The following table gives calculated elastic constant C12 and elastic constant C44 for 9 crystals that contain aluminium. The calculations used PBEsol and were carried out with GPAW 26.7.0.

\begin{tabular}{lrrr}
\hline
crystal & structure & C12 (GPa) & C44 (GPa) \\
\hline
AlOs2Mo & Heusler & 235 & 148 \\
TiAlIrRu & F-43m & 150 & 140 \\
TaAlRu2 & Heusler & 162 & 137 \\
KAlO2 & Fd-3m & 87 & 69 \\
ZrAlC2 & R-3m & 130 & 54 \\
GaAlAs2 & P-4m2 & 29 & 52 \\
GaAlAs2 & R3m & 45 & 36 \\
Al3Cu & Cu3Au type & 62 & 30 \\
AlAgS2 & P3m1 & 53 & 24 \\
\hline
\end{tabular}

Crystals with a higher elastic constant C12 tend to have a higher elastic constant C44 as well, although the relation is not strict. The tendency does not hold for Al3Cu and GaAlAs2 (P-4m2). Although the elastic constant C12 of Al3Cu is higher (62 GPa compared with 29 GPa), its elastic constant C44, 30 GPa, is lower than that of GaAlAs2 (P-4m2), 52 GPa. AlOs2Mo shows the highest elastic constant C44 in the set, 148 GPa, while AlAgS2 shows the lowest, 24 GPa.